# Results for crystals that contain indium: Fermi velocity and density

The Fermi velocity and density of 10 crystals that contain indium were obtained from rSCAN calculations performed with GPAW and are collected in the table.

| crystal | mean Fermi velocity (×10⁵ m/s) | density (g/cm³) |
|---|---|---|
| In2Pt (antifluorite) | 12.0 | 10.8 |
| In2Au (antifluorite) | 12.0 | 10.0 |
| In2Pd (antifluorite) | 12.2 | 8.6 |
| In2Ag (antifluorite) | 13.0 | 7.8 |
| InC (rock salt) | 8.0 | 7.7 |
| InSn (P3m1) | 10.1 | 7.2 |
| TiIn (P4/mmm) | 4.0 | 7.2 |
| InTe (rock salt) | 9.5 | 6.7 |
| InP (rock salt) | 7.1 | 5.9 |
| InGe (zinc blende) | 7.2 | 5.4 |

Among the crystals listed, the Fermi velocity is highest for In2Ag, at 13.0 ×10⁵ m/s, and lowest for TiIn, at 4.0 ×10⁵ m/s. A higher Fermi velocity is, in most cases, accompanied by a higher density. A departure from this tendency is seen for In2Ag and In2Pt. Although the Fermi velocity of In2Ag (13.0 ×10⁵ m/s) is higher than that of In2Pt (12.0 ×10⁵ m/s), its density is lower, at 7.8 g/cm³ against 10.8 g/cm³. The Fermi velocity of In2Pt, 12.0 ×10⁵ m/s, is close to that of In2Pd, 12.2 ×10⁵ m/s. The density, however, is 10.8 g/cm³ for In2Pt and 8.6 g/cm³ for In2Pd.